For 8 crystals of space group P4/mmm, we calculated the density of states near the Fermi level and net spin moment per atom with PBE in the unnamed plane-wave code, and the results are listed in the table. One column is not a result of the calculations at all: the mean atomic mass is given by the formula.

| crystal | DOS within 0.2 eV of the Fermi level (states/eV per atom) | mean atomic mass (u) | net moment per atom (μB) |
|---|---|---|---|
| Mn2HgSi | 0.67 | 84.64 | 1.186 |
| LaYFe2O6 | 0.50 | 43.55 | 0.572 |
| Fe7NiN2 | 0.92 | 47.76 | 1.787 |
| Fe4Co3Ni | 1.00 | 57.36 | 2.141 |
| KLaCr2O6 | 0.49 | 37.80 | 0.400 |
| FeNi | 0.63 | 57.27 | 1.630 |
| VZn2Ge | 0.88 | 63.58 | 0.229 |
| RuSnPb2O6 | 0.34 | 73.02 | 0.153 |

If we sort the table by density of states near the Fermi level, Fe4Co3Ni comes out on top with 1.00 states/eV per atom and RuSnPb2O6 at the bottom with 0.34 states/eV per atom. In most cases, going to a crystal with a larger net spin moment per atom also brings a higher density of states near the Fermi level. A counterexample is LaYFe2O6, which has a larger net spin moment per atom than VZn2Ge (0.572 μB against 0.229 μB) and still a density of states near the Fermi level that is lower (0.50 states/eV per atom against 0.88 states/eV per atom).